## Table of Poisson's ratio and net spin moment per atom for crystals of three elements

The table covers 8 crystals of three elements. Their Poisson's ratio and net spin moment per atom were obtained from calculations with PBEsol in the unnamed code.

```json
[
  {"crystal": "InMoO4 (Cmmm)", "Poisson's ratio": 0.32, "net moment per atom (μB)": 0.17},
  {"crystal": "TiVO4 (Pnc2)", "Poisson's ratio": 0.33, "net moment per atom (μB)": 0.17},
  {"crystal": "ThCo2Si2 (I4/mmm)", "Poisson's ratio": 0.28, "net moment per atom (μB)": 0.19},
  {"crystal": "NiMoO4 (Cmcm)", "Poisson's ratio": 0.25, "net moment per atom (μB)": 0.33},
  {"crystal": "MnNiF6 (R-3)", "Poisson's ratio": 0.11, "net moment per atom (μB)": 0.62},
  {"crystal": "Cr2Pd5Pt (I4/mmm)", "Poisson's ratio": 0.31, "net moment per atom (μB)": 0.63},
  {"crystal": "MnInGe (P4/nmm)", "Poisson's ratio": 0.27, "net moment per atom (μB)": 0.74},
  {"crystal": "MnFe2Ge (Heusler)", "Poisson's ratio": 0.38, "net moment per atom (μB)": 0.75}
]
```

The Poisson's ratio does not follow the net spin moment per atom in any clear way. The net spin moment per atom of MnInGe (0.74 μB) is close to that of MnFe2Ge (0.75 μB). Their Poisson's ratios, 0.27 and 0.38, are not. In the table, MnNiF6 has the lowest Poisson's ratio, 0.11, and MnFe2Ge the highest, 0.38.